For 9 point defects in crystals that contain lithium we calculated the outward shift of the neighbours and maximum shift of a host atom with PBE, using GPAW, and the results are collected in the following table.

```
crystal     crystal structure                                                               defect  mean outward shift of neighbours (Å)  max. shift of a host atom (Å)
Li                        bcc                                         Li vacancy, cell of 31 atoms                                  −0.2                           0.17
LiFeP                  P4/nmm                                  Li-on-Fe antisite, cell of 24 atoms                                   0.1                           0.11
Li4PbSe2I2             P4/mmm                                         Se vacancy, cell of 35 atoms                                   0.2                           0.19
Li2BrCl                P4/mmm                                  Cl-on-Br antisite, cell of 32 atoms                                  −0.1                           0.08
KNaLi2Se2                P4mm                                   Na-on-K antisite, cell of 24 atoms                                   0.0                           0.08
Li2AlGaGe2                R3m                                  Al-on-Ga antisite, cell of 24 atoms                                   0.0                           0.02
LiMgH3                    R3c                                  Mg-on-Li antisite, cell of 70 atoms                                   0.0                           0.11
LiBr                   I4/mmm  Br vacancy, +2% biaxial strain in the (001) plane, cell of 31 atoms                                   0.0                           0.12
LiZn3                P6_3/mmc                                  Zn-on-Li antisite, cell of 24 atoms                                   0.0                           0.03
```

Sorting by outward shift of the neighbours leaves the maximum shift of a host atom without a clear pattern.